### Table of elastic constant C12, heat capacity at 300 K and longitudinal speed of sound, crystals that contain iron

The table lists elastic constant C12, heat capacity at 300 K and longitudinal speed of sound for 10 crystals that contain iron. All values were calculated with PBEsol in VASP 6.6.1.

```
crystal   structure  C12 (GPa)  isobaric heat capacity at 300 K (J/(K·mol of atoms))  longitudinal speed of sound (km/s)
VAlFe2      Heusler     136.52                                                 21.73                                 7.9
TiFe      CsCl type     107.77                                                 22.75                                 7.1
VGaFe2      Heusler     165.95                                                 22.77                                 7.0
TiFe2Sn     Heusler     129.85                                                 23.10                                 6.4
VInFe2      Heusler     155.50                                                 23.57                                 6.1
LaFe2P2      I4/mmm      92.39                                                 22.14                                 6.0
FeTe2          Pa-3      39.02                                                 23.81                                 5.2
Zr2Fe        I4/mcm     147.55                                                 24.69                                 4.9
SrFe2As2     I4/mmm      61.84                                                 23.68                                 4.7
NaFeAs       P4/nmm      39.86                                                 23.64                                 4.4
```

VAlFe2 has the highest longitudinal speed of sound in the table, 7.9 km/s. The lowest longitudinal speed of sound belongs to NaFeAs, with 4.4 km/s. Sorted by longitudinal speed of sound, the crystals show a mostly falling heat capacity at 300 K. A crystal with a higher longitudinal speed of sound usually has a lower heat capacity at 300 K.

VGaFe2 and LaFe2P2 break the trend. The longitudinal speed of sound is higher for VGaFe2 (7.0 km/s) than for LaFe2P2 (6.0 km/s). The heat capacity at 300 K is higher for VGaFe2 (22.77 J/(K·mol of atoms)) than for LaFe2P2 (22.14 J/(K·mol of atoms)). For the 3 crystals that contain vanadium, the longitudinal speed of sound averages 7.0 km/s. For the remaining crystals it averages 5.5 km/s. The series VAlFe2 7.9 km/s, VGaFe2 7.0 km/s, VInFe2 6.1 km/s replaces one element by the next one down its group. The longitudinal speed of sound decreases at each step.